Below are 11 point defects in crystals that contain tantalum with their distance to the site's neighbours and substitution energy. All values were calculated with PET-MAD-S 1.6 in UPET.

| crystal | crystal structure | defect | mean distance to neighbours (Å) | substitution energy (eV) |
|---|---|---|---|---|
| TiTaC2 | R-3m | P-doped, cell of 28 atoms | 2.3853 | 1.145 |
| HfTaPtSe6 | – | As-doped, sheet, cell of 27 atoms | 2.5920 | 1.115 |
| TiTaAl6 | Cmmm | Sn-doped, +1.5% biaxial strain in the (001) plane, cell of 32 atoms | 2.8733 | 1.115 |
| TaV2 | cubic Laves | Zr-doped, cell of 24 atoms | 3.0171 | 0.674 |
| Ta2Si | I4/mcm | Pt-doped, cell of 24 atoms | 2.6638 | 0.604 |
| TiTaAl4 | Imma | Si-doped, cell of 24 atoms | 2.7774 | 0.149 |
| Ta | bcc | V-doped, cell of 32 atoms | 2.8094 | 0.042 |
| Ta5Te2 | – | Nb-doped, sheet, cell of 28 atoms | 3.0816 | -0.088 |
| Ti3TaSi8 | Cm | Zr-doped, cell of 24 atoms | 2.7405 | -0.124 |
| TaMoCN | R3m | F-doped, cell of 28 atoms | 2.4970 | -1.101 |
| Ta3NbO8 | P4/mmm | Sc-doped, cell of 48 atoms | 2.2062 | -4.632 |

P-doped TiTaC2 has the highest substitution energy in the table, at 1.145 eV, and Sc-doped Ta3NbO8 the lowest, at -4.632 eV. The distance to the site's neighbours does not follow the substitution energy in any clear way in this set.

The defect energies are for neutral defects, with atoms exchanged with the pure elements.